The table lists formation energy and mean nearest-neighbour distance for 13 crystals that contain gold, calculated with PET-MAD-S 1.6 in UPET.

<table>
<tr><th>crystal</th><th>structure</th><th>formation energy (eV/atom)</th><th>mean nearest-neighbour distance (Å)</th></tr>
<tr><td>Au2C</td><td>P4_2/mnm</td><td>1.3596</td><td>2.1216</td></tr>
<tr><td>Ag2AuBi</td><td>F-43m</td><td>0.1078</td><td>2.9917</td></tr>
<tr><td>Au5Sn</td><td>R32</td><td>0.0047</td><td>2.9473</td></tr>
<tr><td>CuAuSnBi</td><td>P3m1</td><td>-0.0085</td><td>2.7021</td></tr>
<tr><td>AgAu3</td><td>Pmmn</td><td>-0.0095</td><td>2.8969</td></tr>
<tr><td>In2AuSn2Sb</td><td>R3m</td><td>-0.0235</td><td>2.9118</td></tr>
<tr><td>In4CuAu</td><td>I422</td><td>-0.0871</td><td>2.8394</td></tr>
<tr><td>K3AuSi4</td><td>Pmmn</td><td>-0.1871</td><td>2.7567</td></tr>
<tr><td>ZnAu2SiS4</td><td>I-4</td><td>-0.4333</td><td>2.2619</td></tr>
<tr><td>Mg4AgAu3</td><td>Im-3m</td><td>-0.5176</td><td>2.8392</td></tr>
<tr><td>NaAuSe</td><td>P4/nmm</td><td>-0.5514</td><td>2.9122</td></tr>
<tr><td>ScInAu2S4</td><td>P222_1</td><td>-0.8054</td><td>2.3807</td></tr>
<tr><td>Na2YAuI6</td><td>Fm-3m</td><td>-1.1185</td><td>3.2219</td></tr>
</table>

No clear connection between formation energy and mean nearest-neighbour distance is apparent here.